Using UPET 0.3.1 with PET-MAD-S 1.6, we calculated the shear modulus, bulk modulus and formation energy of 10 crystals of space group Amm2 that contain tin, and the results are collected in the table. Unlike the other columns, the mean atomic mass comes directly from the formula, not from calculation.

| crystal | shear modulus (GPa) | mean atomic mass (u) | bulk modulus (GPa) | formation energy (eV/atom) |
|---|---|---|---|---|
| Si22SnC | 57.72 | 31.2 | 88.96 | 0.0836 |
| Si14GeSn | 50.57 | 36.5 | 81.63 | 0.0373 |
| Si5Sn | 47.38 | 43.2 | 76.76 | 0.1006 |
| GeSn4C3 | 45.64 | 72.9 | 94.37 | 0.7750 |
| Si8GeSn6C | 36.54 | 63.8 | 68.57 | 0.2733 |
| SiGe4SnPb2 | 24.31 | 106.5 | 51.51 | 0.1727 |
| CdCu2SnSe2S2 | 22.16 | 72.5 | 62.63 | -0.5006 |
| Ge4SnPb3 | 18.96 | 128.9 | 46.49 | 0.1829 |
| In2Ag7Au2Sn | 16.86 | 124.8 | 77.19 | 0.0397 |
| InAg7Au2Sn2 | 15.16 | 125.1 | 76.66 | 0.0721 |

No clear relation between formation energy and mean atomic mass appears in this table. Crystals that contain carbon, 3 in all, reach a mean formation energy of 0.3773 eV/atom. The remaining ones come to 0.0150 eV/atom.